Crystals of two elements: calculated mean nearest-neighbour distance, density of states near the Fermi level and formation energy

The table below lists the calculated mean nearest-neighbour distance, density of states near the Fermi level and formation energy of 11 crystals of two elements. All values were obtained with LDA in VASP.

| crystal | structure | mean nearest-neighbour distance (Å) | DOS within 0.2 eV of the Fermi level (states/eV per atom) | formation energy (eV/atom) |
|---|---|---|---|---|
| Fe4N | P-43m | 1.75 | 1.2 | 0.015 |
| NbC | rock salt | 2.21 | 0.4 | -0.633 |
| Ge9C | R3m | 2.29 | 0.1 | 0.282 |
| Nb2S5 | I4/mmm | 2.30 | 0.4 | -0.556 |
| IrS2 | rutile | 2.30 | 0.9 | -0.365 |
| Ti3Cu4 | I4/mmm | 2.53 | 0.6 | -0.137 |
| PdSi | P2_13 | 2.54 | 0.3 | -0.452 |
| NbMo3 | P2/m | 2.71 | 0.5 | -0.065 |
| Mg2Zn | antifluorite | 2.73 | 0.5 | 0.042 |
| Al5Tl2 | C2/m | 2.78 | 0.4 | 0.123 |
| Mg3Cd | Cu3Au type | 3.07 | 0.4 | -0.078 |

The data give no clear sign that the density of states near the Fermi level depends on the mean nearest-neighbour distance in this set. The density of states near the Fermi level ranges from 0.1 states/eV per atom for Ge9C up to 1.2 states/eV per atom for Fe4N. The mean nearest-neighbour distance of Ge9C (2.29 Å) is close to that of IrS2 (2.30 Å), whereas their density of states near the Fermi level is clearly different (0.1 states/eV per atom and 0.9 states/eV per atom).